Below you will find 6 point defects in crystals that contain iodine, each with its maximum atomic spin moment and gap between filled and empty levels. These numbers were calculated, not measured: the method is PBEsol, and the program is GPAW 26.7.0. Before these calculations, the crystal structures had been relaxed with a different method, r2SCAN.

```
crystal   crystal structure                       defect  max. spin moment of an atom (μB)  gap between filled and empty levels (eV)
Sr2H3I                P-3m1  I vacancy, cell of 23 atoms                             0.015                                       0.0
ZnI2O6                 P2_1                     12.5% Si                             0.139                                       0.2
Ca2AsI                 P3m1                     11.1% Sn                             0.189                                       0.1
NaAlI4                 Pnma   Mg-doped, cell of 24 atoms                             0.194                                       0.3
NbS2I2                    –              8.33% Te, sheet                             0.285                                       0.3
MnSbSe2I               C2/m                       25% Sn                             4.202                                       0.0
```

Knowing the gap between filled and empty levels of a crystal here does not tell you much about its maximum atomic spin moment. The largest maximum atomic spin moment belongs to MnSbSe2I with 25% Sn (4.202 μB), and the smallest to the I vacancy in Sr2H3I (0.015 μB).